Calculated with r2SCAN+D3(BJ) in GPAW 26.7.0, the densities of states near the Fermi level of 7 crystals that contain lead are collected in the table below. No calculation is involved in the mean atomic mass, which is taken from the formula.

| crystal | mean atomic mass (u) | DOS within 0.2 eV of the Fermi level (states/eV per atom) |
|---|---|---|
| PbI4 (P-43m) | 143.0 | 0.74 |
| LaPb3 (Cu3Au type) | 190.1 | 0.63 |
| LiPb (CsCl type) | 107.1 | 0.31 |
| Li3Pb (Fm-3m) | 57.0 | 0.30 |
| PbS (CsCl type) | 119.6 | 0.25 |
| Hg2SnPbO5 (P3m1) | 89.7 | 0.16 |
| HgPbF6 (P4/mmm) | 65.2 | 0.13 |

Density of states near the Fermi level ranges from 0.13 states/eV per atom for HgPbF6 to 0.74 states/eV per atom for PbI4. Density of states near the Fermi level and mean atomic mass tend to rise together here: a higher mean atomic mass mostly comes with a higher density of states near the Fermi level. Compared with Li3Pb, Hg2SnPbO5 has the higher mean atomic mass (89.7 u against 57.0 u), yet its density of states near the Fermi level, at 0.16 states/eV per atom against 0.30 states/eV per atom, is lower.